Crystals of space group C2/m: minimum direct gaps

Calculations with mBJ, run in VASP, supply the minimum direct gaps of the 8 crystals of space group C2/m in the table. The crystal structures rest on a relaxation with PBEsol, carried out before the present calculations. The mean atomic mass does not come from the calculations but follows directly from the formula.

| crystal | minimum direct gap (eV) | mean atomic mass (u) |
|---|---|---|
| ZrO2 | 5.495 | 41 |
| Mg2ZnO3 | 4.846 | 27 |
| LiNbO3 | 4.562 | 30 |
| La2YAg3O6 | 3.795 | 66 |
| Li2YBiS4 | 2.963 | 55 |
| Li2LaBiS4 | 2.846 | 61 |
| Li2ScBiS4 | 2.230 | 50 |
| Pb6SeS5 | 0.927 | 124 |

At the top of the range in minimum direct gap stands ZrO2 with 5.495 eV. At the bottom stands Pb6SeS5 with 0.927 eV. As a rule, the crystals with the larger minimum direct gap show the lower mean atomic mass. La2YAg3O6 and Li2ScBiS4 run against this trend: La2YAg3O6 has the larger minimum direct gap (3.795 eV against 2.230 eV), yet its mean atomic mass is higher, 66 u against 50 u. Of the crystals in the table, 4 contain sulfur. Their mean minimum direct gap is 2.242 eV, against 4.675 eV for the remainder. Replacing one element by the next in its group moves the minimum direct gap up at some steps and down at others: Li2ScBiS4 2.230 eV, Li2YBiS4 2.963 eV, Li2LaBiS4 2.846 eV.